# The mean nearest-neighbour distance and density of crystals of space group Pm

Using PET-OMat-S calculations run in UPET 0.3.1, the mean nearest-neighbour distance and density were determined for 11 crystals of space group Pm. The results are shown below.

| crystal | mean nearest-neighbour distance (Å) | density (g/cm³) |
|---|---|---|
| Si5GeN8 | 1.75 | 3.52 |
| Si3GePb2N8 | 1.82 | 6.14 |
| Al2GaInN4 | 1.94 | 5.04 |
| HfVN2F2 | 1.99 | 6.62 |
| Al3InP2N2 | 2.08 | 3.65 |
| Zr4Nb2C3N3 | 2.26 | 7.20 |
| Ni3RuSi2Ge2 | 2.35 | 7.46 |
| Zn6Te3Se2S | 2.50 | 5.17 |
| Pd3PtIr2Ge3 | 2.51 | 13.31 |
| Mn2Fe3Ni4Pt3 | 2.52 | 12.84 |
| HfTiW2Si4 | 2.52 | 9.69 |

In these crystals, a higher density generally goes along with a larger mean nearest-neighbour distance. Comparing Si3GePb2N8 with Al3InP2N2 shows a departure from the tendency: Si3GePb2N8 has the higher density (6.14 g/cm³ versus 3.65 g/cm³) but the smaller mean nearest-neighbour distance (1.82 Å versus 2.08 Å).